The table lists the calculated volume per atom and formation energy of 7 crystals of space group Pm-3m, obtained with PW91 in VASP 6.6.1.

| crystal | volume per atom (Å³) | formation energy (eV/atom) |
|---|---|---|
| CaMg3F8 | 11.17 | -3.5457 |
| ZrHf3N4 | 11.80 | -1.7968 |
| ZrTi3N4 | 10.36 | -1.7249 |
| Na3AuO | 19.65 | -0.8887 |
| Ca3MgF8 | 12.91 | -3.8300 |
| ZrW3N4 | 10.75 | -0.2687 |
| Li3AuO | 12.49 | -1.2649 |

The volume per atom of these crystals shows no clear dependence on their formation energy. Of the crystals listed, Na3AuO has the largest volume per atom (19.65 Å³) and ZrTi3N4 the smallest volume per atom (10.36 Å³). The mean volume per atom is 10.97 Å³ for the 3 crystals that contain zirconium and 14.05 Å³ for the remainder.